Computed maximum zone-centre phonon frequency without LO shift, volume per atom and formation energy: crystals that contain ruthenium

In the table, 9 crystals that contain ruthenium are given with their maximum zone-centre phonon frequency without LO shift, volume per atom and formation energy, which were obtained from r2SCAN calculations in the unnamed plane-wave code.

```
crystal   structure  max. phonon at Γ, no LO shift (cm⁻¹)  volume per atom (Å³)  formation energy (eV/atom)
Ru3WO8         Immm                                790.13                 10.73                      -1.472
Al2CuRu3      P-3m1                                350.36                 13.05                      -0.314
CoRuSi4      P4/mmm                                389.47                 13.60                      -0.346
TiAl2Ru       F-43m                                385.64                 14.30                      -0.637
Al3Ru2        P-3m1                                370.56                 15.32                      -0.491
TiRuGe       P4/nmm                                279.29                 16.12                      -0.590
FeRuSe4        P2/m                                299.16                 17.47                      -0.395
LaRu2As2     I4/mmm                                276.79                 19.09                      -0.871
RuSe2        rutile                                284.09                 20.31                      -0.213
```

The maximum zone-centre phonon frequency without LO shift of Ru3WO8, 790.13 cm⁻¹, is the highest value in the table. At the other end, 276.79 cm⁻¹ is obtained for LaRu2As2. Crystals with a larger volume per atom tend to have a lower maximum zone-centre phonon frequency without LO shift. An exception is found for TiAl2Ru and Al2CuRu3: the volume per atom of TiAl2Ru is larger (14.30 Å³ against 13.05 Å³), yet its maximum zone-centre phonon frequency without LO shift is higher (385.64 cm⁻¹ against 350.36 cm⁻¹).